The table below lists the Poisson's ratio, Debye temperature, density and Young's modulus of 14 crystals that contain platinum, as calculated with PET-OMAD-S in UPET.

```
crystal       structure  Poisson's ratio  elastic Debye temperature (K)  density (g/cm³)  Young's modulus (GPa)
Pt4SiGe            Cmmm            0.385                          243.6           15.409                    141
CdPt2       cubic Laves            0.382                          222.0           16.219                    130
CdPt3        Cu3Au type            0.367                          236.0           18.417                    156
NbPt               R-3m            0.356                          281.0           14.870                    181
Pt5S4            P2_1/c            0.340                          287.0           12.392                    158
Pt5Rh3           I4/mmm            0.325                          327.8           18.513                    280
Ta3Nb3GaPt          R-3            0.319                          309.5           13.384                    200
CaCuPt4            Cmmm            0.316                          282.2           14.341                    179
Al2Cu4Pt            R3m            0.312                          361.5            9.095                    156
VPt2               Immm            0.306                          357.2           17.254                    304
CsKPtC2            P2/c            0.305                          211.5            5.061                     46
PtRh             P4/mmm            0.303                          371.0           17.433                    331
Be2PtRu          P4/mmm            0.302                          429.4           12.078                    256
K2PtBr4          P4/mmm            0.257                          130.2            4.250                     17
```

A higher Debye temperature is usually accompanied by a higher Young's modulus in this table. An exception is Al2Cu4Pt compared with NbPt. Its Debye temperature is higher: 361.5 K versus 281.0 K. Its Young's modulus is lower: 156 GPa versus 181 GPa. Among the crystals in the table, Be2PtRu has the highest Debye temperature, at 429.4 K, while K2PtBr4 has the lowest, at 130.2 K.